We calculated the mean nearest-neighbour distance and density of states near the Fermi level of 7 crystals of space group I422 with PBEsol, using SIESTA 5.4.2, and collect the results here.

| crystal | mean nearest-neighbour distance (Å) | DOS within 0.2 eV of the Fermi level (states/eV per atom) |
|---|---|---|
| Zr4CoAg | 2.7473 | 1.241 |
| Zr4CoHg | 2.7718 | 1.235 |
| CoAuPb4 | 2.9367 | 0.809 |
| HgRhPb4 | 2.9958 | 0.567 |
| NiAuPb4 | 2.9327 | 0.550 |
| HgPtPb4 | 3.0171 | 0.385 |
| AgAuPb4 | 3.0190 | 0.361 |

Crystals with a higher density of states near the Fermi level mostly have a smaller mean nearest-neighbour distance, though the trend is not strict. One exception is CoAuPb4, with a density of states near the Fermi level of 0.809 states/eV per atom and a mean nearest-neighbour distance of 2.9367 Å, compared with NiAuPb4, with a density of states near the Fermi level of 0.550 states/eV per atom and a mean nearest-neighbour distance of 2.9327 Å. Its density of states near the Fermi level is higher, but its mean nearest-neighbour distance is larger. In this table, AgAuPb4 has the largest mean nearest-neighbour distance, at 3.0190 Å, and Zr4CoAg the smallest, at 2.7473 Å.